## Calculated maximum atomic spin moment and change in volume per atom of zinc-doped crystals

The table below lists the maximum atomic spin moment and change in volume per atom of 13 zinc-doped crystals. All values were calculated with PBEsol in Quantum ESPRESSO 7.5.

| crystal | crystal structure | defect | max. spin moment of an atom (μB) | change in volume (%) |
|---|---|---|---|---|
| Co2Cu | P-3m1 | Zn-doped, cell of 27 atoms | 1.64 | 0.757 |
| YCuO2 | R-3m | Zn-doped, cell of 28 atoms | 0.09 | 0.429 |
| MgMnO3 | R-3 | Zn-doped, cell of 40 atoms | 2.37 | 0.084 |
| Cr2CuSe4 | spinel | Zn-doped, cell of 28 atoms | 2.65 | 1.480 |
| LiNbO3 | R3c | Zn-doped, cell of 40 atoms | 0.52 | −0.309 |
| MnPd | CsCl type | Zn-doped, cell of 32 atoms | 3.77 | 0.000 |
| Mg2VBr6 | P-31m | Zn-doped, cell of 27 atoms | 2.47 | −0.844 |
| MgCr2O4 | I4_1/amd | Zn-doped, cell of 28 atoms | 2.31 | −0.169 |
| La2ScAlO6 | R-3 | Zn-doped, cell of 40 atoms | 0.16 | 1.278 |
| NiCO3 | R-3c | Zn-doped, cell of 40 atoms | 1.53 | 0.893 |
| MgAlInO4 | R3m | Zn-doped, cell of 28 atoms | 0.20 | 1.323 |
| LiFeO2 | I4_1/amd | Zn-doped, cell of 32 atoms | 2.61 | 0.627 |
| LaAlO3 | Cmcm | Zn-doped, cell of 30 atoms | 0.18 | 0.281 |

Of the crystals in the table, Zn-doped Cr2CuSe4 has the largest change in volume per atom, 1.480 %, and Zn-doped Mg2VBr6 has the smallest, −0.844 %. We find no clear connection between maximum atomic spin moment and change in volume per atom among these crystals. Of the crystals in the table, 3 contain aluminium. Their mean change in volume per atom is 0.961 %, whereas the remaining crystals have a mean of 0.295 %.